The formation energy and volume per atom of crystals of three elements

This table collects the formation energy and volume per atom of 11 crystals of three elements. Each value was calculated in VASP 6.6.1 with r2SCAN.

<table>
<tr><th>crystal</th><th>structure</th><th>formation energy (eV/atom)</th><th>volume per atom (Å³)</th></tr>
<tr><td>Ga2BiSb</td><td>P-4m2</td><td>-0.12</td><td>30.4</td></tr>
<tr><td>PdPt3Te8</td><td>R-3</td><td>-0.29</td><td>24.5</td></tr>
<tr><td>Ga2TeS</td><td>Fmmm</td><td>-0.35</td><td>25.5</td></tr>
<tr><td>Pt4Si3Ge</td><td>P2_1</td><td>-0.63</td><td>15.5</td></tr>
<tr><td>HfTiTe2</td><td>P-62m</td><td>-0.73</td><td>22.5</td></tr>
<tr><td>Zr4GeAs7</td><td>Pm</td><td>-0.95</td><td>19.1</td></tr>
<tr><td>Ti2AlN</td><td>P6_3/mmc</td><td>-1.31</td><td>13.1</td></tr>
<tr><td>Li4ICl3</td><td>Pm-3m</td><td>-1.85</td><td>19.7</td></tr>
<tr><td>YSc5N6</td><td>P-3m1</td><td>-2.15</td><td>12.0</td></tr>
<tr><td>ZrWO4</td><td>Pc</td><td>-2.73</td><td>11.1</td></tr>
<tr><td>K3SiF7</td><td>P4/mbm</td><td>-3.33</td><td>14.5</td></tr>
</table>

A crystal with a larger volume per atom usually also has a higher formation energy, with some exceptions. The comparison of Li4ICl3 with Pt4Si3Ge departs from the trend: the volume per atom is 19.7 Å³ for Li4ICl3 and 15.5 Å³ for Pt4Si3Ge, but the formation energy is -1.85 eV/atom and -0.63 eV/atom, so Li4ICl3 has the lower value. The 3 crystals that contain tellurium have a mean formation energy of -0.46 eV/atom, while the others average -1.63 eV/atom. The formation energy ranges from -3.33 eV/atom for K3SiF7 to -0.12 eV/atom for Ga2BiSb.